Mean nearest-neighbour distance and effective hole mass for a set of crystals of space group P-43m

This table contains 15 crystals of space group P-43m together with their mean nearest-neighbour distance and effective hole mass, each calculated with PBEsol as implemented in the unnamed plane-wave code.

```
crystal      mean nearest-neighbour distance (Å)  hole mass (mₑ)
MnCd3Te4                                   2.733            0.14
Al3InAs4                                   2.484            0.21
AlIn3P4                                    2.444            0.22
Au4SO                                      2.083            0.26
AlB3P4                                     2.050            0.29
Cu4SO                                      1.876            0.34
MgBe7C4                                    1.912            0.35
GeC7                                       1.644            0.35
Mg3CdSe4                                   2.578            0.42
Ag4SO                                      2.090            0.42
Ge3C5                                      1.766            0.54
Ti4Pt4SiGe3                                2.542            0.67
ZrSn3C4                                    2.182            0.71
Hg3PbS4                                    2.588            1.40
K7LiO4                                     2.645            3.87
```

Within this table, the mean nearest-neighbour distance cannot be inferred from the effective hole mass. The two show no clear trend. The effective hole mass in the series Cu4SO 0.34 mₑ, Ag4SO 0.42 mₑ, Au4SO 0.26 mₑ, where only one element changes down its group, shows no monotonic trend.